**Results for crystals with the wurtzite structure: lattice parameter c, mean nearest-neighbour distance and band gap**

Scope: 10 crystals with the wurtzite structure. Quantities: lattice parameter c, mean nearest-neighbour distance and band gap. Method: rev-vdW-DF2, run in Quantum ESPRESSO 7.5. The mean atomic mass is not a calculated result. It follows from the chemical formula.

```
crystal  mean atomic mass (u)   c (Å)  mean nearest-neighbour distance (Å)  band gap (eV)
BN                         12  4.2214                                 1.57          5.234
BP                         21  5.3030                                 1.96          1.035
BeS                        21  5.6588                                 2.11          3.630
SnO                        67  5.4787                                 2.22          1.213
AsS                        53  5.1448                                 2.32          0.000
PbO                       112  5.6702                                 2.37          1.768
HgF                       110  8.1940                                 2.43          0.000
GaAs                       72  6.6187                                 2.46          0.238
YCl                        62  9.3197                                 2.70          0.000
HgI                       164  9.8940                                 2.97          0.000
```

As a rule, the band gap is smaller for the crystals whose mean nearest-neighbour distance is larger. The tendency does not hold for GaAs and AsS. Although GaAs has the larger mean nearest-neighbour distance, 2.46 Å against 2.32 Å, its band gap of 0.238 eV is larger than the 0.000 eV of AsS.